### Computed values of net spin moment per atom and density of states near the Fermi level for films that contain nickel

Every value in the table below is a calculated one: VASP 6.6.1 was used with r2SCAN to obtain the net spin moment per atom and density of states near the Fermi level of 7 films that contain nickel. Before these calculations, the structures had been relaxed with another method, PBEsol.

<table>
<tr><th>crystal</th><th>crystal structure</th><th>film</th><th>net moment per atom (μB)</th><th>DOS within 0.2 eV of the Fermi level (states/eV per atom)</th></tr>
<tr><td>Fe5Ni2(100)</td><td>C2/m</td><td>4.1 Å</td><td>2.29</td><td>0.9</td></tr>
<tr><td>FeNiB(110)</td><td>Fmmm</td><td>7.1 Å</td><td>0.89</td><td>0.6</td></tr>
<tr><td>Sc2InFeNi(100)</td><td>–</td><td>7 Å, Fe at the surface</td><td>0.36</td><td>0.8</td></tr>
<tr><td>CoNi2Pt2(010)</td><td>Imm2</td><td>3.6 Å</td><td>0.94</td><td>1.0</td></tr>
<tr><td>TiAl6Ni(010)</td><td>C2/m</td><td>3.9 Å</td><td>0.21</td><td>0.5</td></tr>
<tr><td>Co3Ni2Pt(001)</td><td>–</td><td>10 Å, Co at the surface</td><td>1.27</td><td>0.9</td></tr>
<tr><td>CoNiSi2(110)</td><td>Pmm2</td><td>8.6 Å</td><td>0.12</td><td>0.5</td></tr>
</table>

The net spin moment per atom ranges from 0.12 μB for CoNiSi2(110) up to 2.29 μB for Fe5Ni2(100). Crystals with a larger net spin moment per atom tend to have a higher density of states near the Fermi level as well, although the trend is not strict. Not every pair follows this pattern. Compare Fe5Ni2(100) and CoNi2Pt2(010): Fe5Ni2(100) has the larger net spin moment per atom, 2.29 μB to 0.94 μB, and still its density of states near the Fermi level, 0.9 states/eV per atom, is lower than the 1.0 states/eV per atom of CoNi2Pt2(010).